Crystals of two elements: effective electron mass, effective hole mass and band gap

Below are 9 crystals of two elements. The effective electron mass, effective hole mass and band gap shown for them are r2SCAN results from GPAW. All structures had already been relaxed with r2SCAN+D3(BJ). The values here were calculated on those structures.

| crystal | structure | electron mass (mₑ) | hole mass (mₑ) | band gap (eV) |
|---|---|---|---|---|
| GaSe | R3m | 0.145 | 0.3 | 1.47 |
| AsI3 | R-3 | 0.695 | 1.3 | 2.37 |
| InTe | C2/m | 0.162 | 0.3 | 1.08 |
| HfS2 | CdI2 type | 0.612 | 0.8 | 1.35 |
| BrF3 | Cmc2_1 | 1.444 | 1.8 | 2.70 |
| PbO | P4/nmm | 0.331 | 2.7 | 1.54 |
| SO2 | Aea2 | 2.413 | 1.8 | 2.85 |
| HfSe2 | CdI2 type | 0.485 | 0.3 | 0.81 |
| BaO | P4/nmm | 0.698 | 1.7 | 3.92 |

Now compare the band gap with the effective electron mass. Crystals whose band gap is larger mostly have a larger effective electron mass too. This is a tendency, not a strict rule. Compare GaSe with HfSe2. The band gap is 1.47 eV for GaSe and 0.81 eV for HfSe2. The effective electron mass is 0.145 mₑ for GaSe and 0.485 mₑ for HfSe2. So here the trend breaks, since the effective electron mass of GaSe is smaller. In the table, SO2 has the largest effective electron mass. That value is 2.413 mₑ. At the other end sits GaSe, with 0.145 mₑ.